### The density, transverse speed of sound and shear modulus of crystals of four elements

Each of the 10 crystals of four elements in the table has its density, transverse speed of sound and shear modulus from a calculation with PET-MAD-S 1.6, run in UPET.

```
crystal	density (g/cm³)	transverse speed of sound (km/s)	shear modulus (GPa)
ZrHf5CN5 (Cm)	12.42	3.394	143
TaW2SiGe5 (Cm)	11.49	3.454	137
ZrHfIn2N4 (Imma)	9.33	3.633	123
Ta2NbWO6 (Cm)	10.79	3.161	108
VInS2O2 (Cmmm)	4.77	3.096	46
Al3In2Sb2P3 (Cm)	4.15	2.747	31
Ga3In3Sb2As4 (Cm)	5.50	2.275	28
MgCu5Se3S3 (P3m1)	4.79	1.942	18
Mg4Te2SeS (Cm)	3.34	2.193	16
Cd8Te4Se3S (P3m1)	5.53	1.517	13
```

- The shear modulus ranges from 13 GPa for Cd8Te4Se3S to 143 GPa for ZrHf5CN5.
- There is a tendency for the shear modulus to be higher in crystals whose transverse speed of sound is higher.
- Compare ZrHfIn2N4 with ZrHf5CN5: a higher transverse speed of sound for ZrHfIn2N4 (3.633 km/s against 3.394 km/s) comes with a lower shear modulus (123 GPa against 143 GPa).
- The 3 crystals that contain selenium have a mean shear modulus of 16 GPa, the others one of 88 GPa.